## Data for crystals that contain carbon: mean nearest-neighbour distance, density and formation energy

I used VASP 6.6.1 with PBE to calculate the mean nearest-neighbour distance, density and formation energy of 18 crystals that contain carbon. The table collects the results. Unlike the other columns, the mean atomic mass comes from the formula, not from the calculations.

| crystal | mean nearest-neighbour distance (Å) | mean atomic mass (u) | density (g/cm³) | formation energy (eV/atom) |
|---|---|---|---|---|
| NbW4C5 (I4/mmm) | 2.1722 | 89 | 13.84 | 0.057 |
| TaWBC (P-6m2) | 2.1587 | 97 | 12.15 | -0.093 |
| ZrHf4C2N3 (Imm2) | 2.2645 | 87 | 11.92 | -1.496 |
| Ti2Ta3NbC6 (C2) | 2.1981 | 67 | 10.19 | -0.775 |
| HfC (P3m1) | 1.9303 | 95 | 9.68 | -0.009 |
| Hf2Nb4B2C3 (C2) | 2.2085 | 71 | 9.05 | -0.705 |
| Zr4HfC2N3 (Cm) | 2.2930 | 61 | 8.15 | -1.484 |
| PrMn2Ge2C (P4/mmm) | 2.2761 | 68 | 7.84 | -0.421 |
| Nb2C (Pbcn) | 2.1787 | 66 | 7.78 | -0.562 |
| Sn3C5 (P-43m) | 1.8611 | 52 | 6.55 | 1.156 |
| Sc2In2CdHgC4 (P-4m2) | 2.4115 | 68 | 6.44 | 0.805 |
| Zr3C2 (R3m) | 2.2790 | 60 | 6.26 | -0.769 |
| VIn2CS (P-6m2) | 2.4534 | 65 | 5.52 | 0.200 |
| SiGe5C2 (P-42m) | 2.1773 | 52 | 5.03 | 0.518 |
| Ti6CrAlC4 (P-6m2) | 2.2273 | 35 | 4.58 | -0.657 |
| Si6GeC5 (Cm) | 1.9319 | 25 | 3.49 | 0.020 |
| Ti2Si3C5 (P3m1) | 1.9322 | 24 | 3.45 | -0.179 |
| Sr2CaMgC4O12 (Pm) | 1.5217 | 24 | 3.28 | -2.215 |

The mean nearest-neighbour distance ranges from 1.5217 Å for Sr2CaMgC4O12 to 2.4534 Å for VIn2CS. The mean nearest-neighbour distance and the mean atomic mass do not appear to be related in any clear way here. The crystals TaWBC and SiGe5C2 have nearly the same mean nearest-neighbour distance (2.1587 Å and 2.1773 Å), but their mean atomic mass differs clearly: 97 u against 52 u.